Calculated volume per atom and effective hole mass of crystals of four elements

Below are 18 crystals of four elements. For each, volume per atom and effective hole mass were calculated with PBE+D4, using CP2K 2026.2.

```
crystal      structure  volume per atom (Å³)  hole mass (mₑ)
AlGaAg2O4           Pc                 13.23           2.936
AgPH2O2           C2/m                 13.35           1.250
Li3PSe2S2         Fmm2                 20.61           0.996
Mg3CdSe2S2          Cm                 24.86           0.565
SrZnAsF         P4/nmm                 19.23           0.348
Al4Sb2AsP           Pm                 25.07           0.326
Al6Sb2As3P          Cm                 24.36           0.248
Al6Sb3AsP2        Pmm2                 24.88           0.245
AlGa2InP4        P-4m2                 21.55           0.231
Mg4ZnCd3Te8        R3m                 33.40           0.224
ZnCd3Te2S2        Cmm2                 28.25           0.184
NaSrIn3P4        P-43m                 27.74           0.175
Cd10Te8SeS          Pm                 33.28           0.135
Al3GaInSb5          Cm                 30.22           0.123
Ba6Bi2PN         P-6m2                 38.37           0.104
Ba6Bi2PN         P-3m1                 38.62           0.097
AlGa2InAs4       P-4m2                 24.28           0.073
Al2GaIn2Sb5         Cm                 31.36           0.067
```

AlGaAg2O4 has the largest effective hole mass in the table, 2.936 mₑ. The smallest effective hole mass belongs to Al2GaIn2Sb5, with 0.067 mₑ. Sorted by volume per atom, the crystals show a mostly falling effective hole mass. A crystal with a larger volume per atom usually has a smaller effective hole mass. Mg4ZnCd3Te8 does not follow this. Its volume per atom is larger than that of AlGa2InAs4, 33.40 Å³ against 24.28 Å³. Yet its effective hole mass is larger: 0.224 mₑ against 0.073 mₑ. AlGaAg2O4 and AgPH2O2 almost match in volume per atom (13.23 Å³, 13.35 Å³). In effective hole mass they differ clearly (2.936 mₑ, 1.250 mₑ).